### Calculated distance to the site's neighbours and substitution energy of point defects in crystals that contain molybdenum

Distance to the site's neighbours and substitution energy, calculated with r2SCAN in the unnamed code, for 12 point defects in crystals that contain molybdenum. Values are below.

| crystal | crystal structure | defect | mean distance to neighbours (Å) | substitution energy (eV) |
|---|---|---|---|---|
| Ti3Al2Mo3C4 | P3m1 | W-doped, cell of 48 atoms | 2.1031 | 0.2 |
| MoSi2 | P6_222 | B-doped, cell of 27 atoms | 2.5460 | 1.3 |
| Mo5Si3 | I4/mcm | Al-doped, cell of 48 atoms | 2.5927 | 0.5 |
| MoP | WC type | In-doped, cell of 36 atoms | 2.6013 | 4.2 |
| VMo4Si2Ge | I4/mcm | Al-doped, cell of 32 atoms | 2.6141 | −0.4 |
| Al6CuIrMo | I4mm | Li-doped, cell of 36 atoms | 2.6282 | 1.3 |
| WMoSi2Ge2 | Cmmm | Ga-doped, cell of 36 atoms | 2.6717 | −0.2 |
| Ir3Mo | P6_3/mmc | Co-doped, cell of 24 atoms | 2.6960 | 0.7 |
| W2Mo3Si3 | Ibam | Bi-doped, cell of 32 atoms | 2.7164 | 5.9 |
| TiAl6Mo | C2/m | V-doped, cell of 48 atoms | 2.7642 | 0.1 |
| Ta2NbWMo2 | Cmm2 | Hf-doped, cell of 24 atoms | 2.8217 | 0.6 |
| HfMoAs4 | Cm | Zn-doped, cell of 36 atoms | 2.9234 | 1.0 |

The distance to the site's neighbours of Zn-doped HfMoAs4 is the largest here, 2.9234 Å. That of W-doped Ti3Al2Mo3C4 is the smallest, 2.1031 Å. Sorting by distance to the site's neighbours says little about substitution energy here. Co-doped Ir3Mo and Bi-doped W2Mo3Si3 barely differ in distance to the site's neighbours (2.6960 Å, 2.7164 Å). In substitution energy they are well apart (0.7 eV, 5.9 eV).